Below are lattice parameter c, volume per atom and net spin moment per atom of 6 crystals of space group Pbam that contain bismuth. All values come from PBE calculations in VASP 6.6.1.

```
crystal,c (Å),volume per atom (Å³),net moment per atom (μB)
Ca5Mn2Bi6,4.620,31.47,0.62
Ca5V2Bi6,4.613,31.52,0.27
Ca3Ni2Pd2Bi8,4.236,25.77,0.00
La2CoNiBi,4.174,23.83,0.17
Ba3Mn4Bi6Sb2,4.122,31.96,0.93
Ca3Ni4Bi8,4.047,24.83,0.00
```

Averaged over the 3 crystals that contain nickel, the net spin moment per atom is 0.06 μB. For the rest it is 0.61 μB. Crystals with a larger volume per atom mostly have a larger net spin moment per atom. Against this tendency, Ca3Ni2Pd2Bi8 has a larger volume per atom than La2CoNiBi (25.77 Å³ against 23.83 Å³) and still a smaller net spin moment per atom (0.00 μB against 0.17 μB).

Measured volumes are usually slightly smaller than those from PBE, so the densities here are likely slightly too low.